We ran rev-vdW-DF2 calculations in VASP 6.6.1 on 10 crystals of space group P3m1 that contain selenium, and the table shows the resulting formation energy and lattice parameter a. The mean atomic mass is not a result of the calculations but follows directly from the chemical formula.

| crystal | mean atomic mass (u) | formation energy (eV/atom) | a (Å) |
|---|---|---|---|
| Sc2Pb2Se5 | 99.9 | −1.0774 | 3.95 |
| TiTa2Mo2Se10 | 92.8 | −0.7161 | 3.42 |
| ZrPt3Te3Se5 | 121.2 | −0.5980 | 3.88 |
| Nb2PtSnSe8 | 94.3 | −0.5555 | 3.65 |
| Zr2W2Te5Se3 | 118.8 | −0.5405 | 3.61 |
| TiPt4Te6Se4 | 127.3 | −0.4194 | 3.91 |
| NbPt2Te3Se3 | 122.5 | −0.4076 | 3.82 |
| PtMoSe4 | 101.2 | −0.3365 | 3.55 |
| MoSnTeSe3 | 96.5 | −0.2883 | 3.37 |
| Ge2SnTeSe2 | 91.6 | −0.2609 | 4.14 |

The lattice parameter a ranges from 3.37 Å for MoSnTeSe3 up to 4.14 Å for Ge2SnTeSe2. In this table the mean atomic mass and the lattice parameter a show no clear relation to each other.

The calculations cannot confirm that all of these crystals can be produced, and some of them have so far existed only on paper.